The table below gives the formation energy and shear modulus of 11 crystals of space group P2/m that contain platinum. All values come from MACE-MPA-0 calculations carried out in MACE 0.3.16.

| crystal | formation energy (eV/atom) | shear modulus (GPa) |
|---|---|---|
| Ni2Pt3Ru5 | 0.117 | 126.1 |
| Co4Ni8PdPt | 0.055 | 98.3 |
| Ni5Pt | −0.016 | 93.0 |
| NiPt7 | −0.025 | 61.5 |
| CoCuPt2 | −0.042 | 81.7 |
| FeNiPdPt | −0.066 | 82.0 |
| FeNi2Pt | −0.139 | 94.2 |
| Ta12AlAgPt2 | −0.201 | 83.6 |
| MnFe4Pt5 | −0.251 | 75.3 |
| LiAu2Pt | −0.280 | 33.6 |
| PdPt5Sn8 | −0.513 | 27.6 |

Crystals with a higher formation energy mostly have a higher shear modulus as well. One exception concerns NiPt7 and Ta12AlAgPt2: NiPt7 has the higher formation energy, −0.025 eV/atom compared with −0.201 eV/atom, but its shear modulus, 61.5 GPa, is lower than the 83.6 GPa of Ta12AlAgPt2. CoCuPt2 and FeNi2Pt form a further exception. CoCuPt2 has the higher formation energy (−0.042 eV/atom against −0.139 eV/atom), but its shear modulus of 81.7 GPa is lower than the 94.2 GPa of FeNi2Pt. The 6 crystals that contain nickel have a mean formation energy of −0.012 eV/atom, the others one of −0.257 eV/atom.